# Calculated mean nearest-neighbour distance and in-plane Young's modulus of single layers

The table lists 13 single layers with their mean nearest-neighbour distance and in-plane Young's modulus. All values were calculated with PBEsol in SIESTA 5.4.2.

| crystal | mean nearest-neighbour distance (Å) | in-plane Young's modulus (N/m) |
|---|---|---|
| PtTe2 | 2.699 | 57.4 |
| CaSnI2F2 | 2.694 | 54.8 |
| MnBr2 | 2.662 | 33.1 |
| KF | 2.596 | 37.6 |
| HfSeS | 2.567 | 77.4 |
| Al2TeSe | 2.566 | 62.4 |
| WSe2 | 2.547 | 120.4 |
| InS | 2.540 | 54.8 |
| HfS2 | 2.529 | 84.0 |
| ReSeS | 2.449 | 119.9 |
| VS2 | 2.350 | 96.5 |
| Si | 2.262 | 68.8 |
| Si5C3 | 1.869 | 122.7 |

In most cases, the crystal with the higher in-plane Young's modulus has the smaller mean nearest-neighbour distance. Some pairs break this pattern. Against the trend, the mean nearest-neighbour distance of WSe2 is larger than that of Si, at 2.547 Å against 2.262 Å. This holds although the in-plane Young's modulus of WSe2 is higher, at 120.4 N/m against 68.8 N/m. Among these crystals, the mean nearest-neighbour distance is largest for PtTe2 (2.699 Å). It is smallest for Si5C3 (1.869 Å).